Density and volume per atom computed for a set of crystals that contain tin

The density and volume per atom of 16 crystals that contain tin were computed at the PBE level with GPAW. The table below collects the results. Whether each of these crystals can actually be made was not shown by the calculations. Some of them exist only on paper.

```json
[
  {"crystal": "ZrSn3O8 (I-42m)", "density (g/cm³)": 6.8, "volume per atom (Å³)": 11.8},
  {"crystal": "V4GeSn3H4 (P-6m2)", "density (g/cm³)": 7.1, "volume per atom (Å³)": 12.3},
  {"crystal": "Be2Sn (antifluorite)", "density (g/cm³)": 4.6, "volume per atom (Å³)": 16.4},
  {"crystal": "Si2SnO6 (C222)", "density (g/cm³)": 3.0, "volume per atom (Å³)": 16.7},
  {"crystal": "Ge2SnO6 (C222)", "density (g/cm³)": 3.5, "volume per atom (Å³)": 18.9},
  {"crystal": "Si5Ge8Sn3 (Pmm2)", "density (g/cm³)": 4.5, "volume per atom (Å³)": 24.8},
  {"crystal": "Si3Ge3Sn2 (Cm)", "density (g/cm³)": 4.4, "volume per atom (Å³)": 25.3},
  {"crystal": "SiGeSn (Cm)", "density (g/cm³)": 4.6, "volume per atom (Å³)": 26.3},
  {"crystal": "SnPb2SeS2 (Cm)", "density (g/cm³)": 6.8, "volume per atom (Å³)": 27.4},
  {"crystal": "CaMg7Sn4 (P-43m)", "density (g/cm³)": 3.5, "volume per atom (Å³)": 27.4},
  {"crystal": "Si2Ge5Sn5 (Cm)", "density (g/cm³)": 5.0, "volume per atom (Å³)": 28.0},
  {"crystal": "GeSn2 (fluorite)", "density (g/cm³)": 6.1, "volume per atom (Å³)": 28.3},
  {"crystal": "GeSnSb2Se5 (Cm)", "density (g/cm³)": 5.4, "volume per atom (Å³)": 28.5},
  {"crystal": "SiGe4SnPb2 (Amm2)", "density (g/cm³)": 6.0, "volume per atom (Å³)": 29.3},
  {"crystal": "CdSn2Te2Se (P3m1)", "density (g/cm³)": 6.4, "volume per atom (Å³)": 29.6},
  {"crystal": "Rb2Sn2I3Cl3 (Pmmm)", "density (g/cm³)": 3.5, "volume per atom (Å³)": 42.2}
]
```

Comparing volume per atom with density for these crystals gave no clear tendency in either direction. Density equals the mean atomic mass over the volume per atom. For masses in u and volumes in Å³, a factor of 1.6605 converted the result to g/cm³. The 3 crystals that contain selenium had a mean density of 6.2 g/cm³, the others one of 4.8 g/cm³. Of all entries, the density of V4GeSn3H4 was highest (7.1 g/cm³), and that of Si2SnO6 was lowest (3.0 g/cm³).